Below are 10 films that contain iron. Their net spin moment per atom, work function and surface energy were calculated with PBEsol. The program was Quantum ESPRESSO 7.5.

| crystal | crystal structure | film | net moment per atom (μB) | work function (eV) | surface energy (J/m²) |
|---|---|---|---|---|---|
| MnFe2Ni3(001) | P2/m | 12.2 Å | 1.7 | 5.01 | 2.51 |
| FeCo(110) | CsCl type | 7.9 Å | 2.2 | 5.01 | 2.66 |
| FeRh(110) | CsCl type | 6.3 Å | 2.1 | 4.99 | 2.27 |
| Fe4Ni(010) | Fmmm | 3.9 Å | 2.3 | 4.91 | 2.64 |
| FeSiGe(010) | Ima2 | 11.4 Å | 0.3 | 4.88 | 1.91 |
| AlFeCoNi(110) | P4mm | 6.1 Å | 1.1 | 4.85 | 2.02 |
| Fe2Ni2AsP(11-20) | R-3m | 3.7 Å | 0.7 | 4.62 | 1.52 |
| NbZn2Fe(110) | P4/mmm | 3.9 Å | 0.6 | 4.23 | 1.83 |
| Fe2Co(100) | Fmmm | 4.2 Å | 2.5 | 3.97 | 2.99 |
| MgFeF4(010) | Cmmm | 3.4 Å | 0.7 | 3.33 | 0.80 |

The net spin moment per atom ranges from 0.3 μB for FeSiGe(010) to 2.5 μB for Fe2Co(100). As a rule, a larger net spin moment per atom goes with a higher surface energy in this table. An exception is MgFeF4(010). Its net spin moment per atom of 0.7 μB is larger than the 0.3 μB of FeSiGe(010). Its surface energy of 0.80 J/m² is lower than the 1.91 J/m² of FeSiGe(010). Take the 3 crystals that contain cobalt. Their net spin moments per atom average 1.9 μB. The remaining crystals average 1.2 μB.